# Crystals of space group P6_422 compared by density, lattice parameter c, band gap and volume per atom

Calculations with LDA in VASP supplied the density, lattice parameter c, band gap and volume per atom for the 7 crystals of space group P6_422 listed here.

| crystal | density (g/cm³) | c (Å) | band gap (eV) | volume per atom (Å³) |
|---|---|---|---|---|
| SnO2 | 3.8 | 6.563 | 1.992 | 22.2 |
| GeO2 | 3.6 | 5.875 | 3.309 | 16.1 |
| NbSi2 | 5.8 | 6.555 | 0.000 | 14.3 |
| SiO2 | 2.4 | 5.544 | 5.442 | 13.6 |
| WSi2 | 10.1 | 6.582 | 0.000 | 13.2 |
| CrSi2 | 5.2 | 6.282 | 0.313 | 11.4 |
| CO2 | 3.1 | 4.620 | 6.320 | 7.9 |

As a rule, though not without exceptions, the lattice parameter c falls as the band gap rises. The tendency does not hold everywhere. For SnO2, the band gap is 1.992 eV, above the 0.000 eV of NbSi2, but the lattice parameter c of SnO2, 6.563 Å, is larger than that of NbSi2, 6.555 Å.

Among these crystals, WSi2 has the largest lattice parameter c, at 6.582 Å, and CO2 the smallest, at 4.620 Å. Averaged over the 4 crystals that contain oxygen, the lattice parameter c is 5.651 Å. For the remainder, the average is 6.473 Å.